**Calculated Debye temperature, mean nearest-neighbour distance and Young's modulus of crystals of space group Cmcm**

This table contains 12 crystals of space group Cmcm. Their Debye temperature, mean nearest-neighbour distance and Young's modulus were computed in UPET 0.3.1 with PET-OMat-S.

```json
[
  {"crystal": "NbV2C", "elastic Debye temperature (K)": 634, "mean nearest-neighbour distance (Å)": 2.254, "Young's modulus (GPa)": 347.48},
  {"crystal": "TiV2C", "elastic Debye temperature (K)": 617, "mean nearest-neighbour distance (Å)": 2.219, "Young's modulus (GPa)": 264.24},
  {"crystal": "Fe3B", "elastic Debye temperature (K)": 572, "mean nearest-neighbour distance (Å)": 2.102, "Young's modulus (GPa)": 258.92},
  {"crystal": "Li2Al", "elastic Debye temperature (K)": 559, "mean nearest-neighbour distance (Å)": 2.699, "Young's modulus (GPa)": 60.90},
  {"crystal": "Mo3B", "elastic Debye temperature (K)": 476, "mean nearest-neighbour distance (Å)": 2.329, "Young's modulus (GPa)": 282.32},
  {"crystal": "Fe2CoNi", "elastic Debye temperature (K)": 400, "mean nearest-neighbour distance (Å)": 2.427, "Young's modulus (GPa)": 163.14},
  {"crystal": "NaVZnO4", "elastic Debye temperature (K)": 321, "mean nearest-neighbour distance (Å)": 1.849, "Young's modulus (GPa)": 52.21},
  {"crystal": "TiAlAg2", "elastic Debye temperature (K)": 311, "mean nearest-neighbour distance (Å)": 2.815, "Young's modulus (GPa)": 108.46},
  {"crystal": "Ge", "elastic Debye temperature (K)": 301, "mean nearest-neighbour distance (Å)": 2.483, "Young's modulus (GPa)": 82.66},
  {"crystal": "K4As3", "elastic Debye temperature (K)": 201, "mean nearest-neighbour distance (Å)": 3.026, "Young's modulus (GPa)": 25.52},
  {"crystal": "K4Sb3", "elastic Debye temperature (K)": 165, "mean nearest-neighbour distance (Å)": 3.313, "Young's modulus (GPa)": 22.08},
  {"crystal": "K4Bi3", "elastic Debye temperature (K)": 124, "mean nearest-neighbour distance (Å)": 3.434, "Young's modulus (GPa)": 18.57}
]
```

The lowest Debye temperature was calculated for K4Bi3 and the highest for NbV2C, with values of 124 K and 634 K respectively. Crystals with a higher Debye temperature tend to have a higher Young's modulus as well. Against the trend, a higher Debye temperature is found for Fe3B than for Mo3B (572 K and 476 K), whereas the Young's modulus of Fe3B is lower: 258.92 GPa, compared with 282.32 GPa. A deviation of the same kind is observed for Li2Al relative to Fe2CoNi. The Debye temperature of Li2Al is higher, at 559 K against 400 K, but a lower Young's modulus is obtained for it (60.90 GPa against 163.14 GPa). The Debye temperature is seen to fall at every step of the series K4As3 201 K, K4Sb3 165 K, K4Bi3 124 K, in which a single element is replaced by the next one down its group. The mean Debye temperature is 163 K for the 3 crystals that contain potassium and 466 K for all others.